# Results for point defects in crystals that contain beryllium: maximum atomic spin moment, maximum gap near the Fermi level and substitution energy

We report the calculated maximum atomic spin moment, maximum gap near the Fermi level and substitution energy of 6 point defects in crystals that contain beryllium. All values come from PBEsol runs in VASP 6.6.1.

| crystal | crystal structure | defect | max. spin moment of an atom (μB) | max. gap near the Fermi level (eV) | substitution energy (eV) |
|---|---|---|---|---|---|
| Be3CdO4 | Pm | Ag-doped, cell of 32 atoms | 0.309 | 1.431 | 2.083 |
| Be3CdSe3S | R3m | Sb-doped, cell of 32 atoms | 0.212 | 1.507 | 3.112 |
| BeTeO4 | I-4 | Au-doped, cell of 30 atoms | 0.381 | 1.673 | 6.886 |
| BeF2 | P6_222 | Au-doped, cell of 27 atoms | 0.621 | 2.766 | 8.222 |
| MgZn4BeSe6 | P3m1 | Sb-doped, cell of 36 atoms | 0.238 | 1.045 | 3.054 |
| BeO | P4_2/mnm | Ga-doped, cell of 32 atoms | 0.300 | 4.588 | 6.060 |

In most cases, the maximum gap near the Fermi level is larger where the substitution energy is higher. The trend does not hold for Au-doped BeTeO4 and Ga-doped BeO. Although the substitution energy of Au-doped BeTeO4 is higher (6.886 eV versus 6.060 eV), its maximum gap near the Fermi level, 1.673 eV, is smaller than that of Ga-doped BeO, 4.588 eV. The highest substitution energy belongs to Au-doped BeF2 (8.222 eV), the lowest to Ag-doped Be3CdO4 (2.083 eV).

Only neutral defects are treated, with energies computed for exchange of atoms with the pure elements.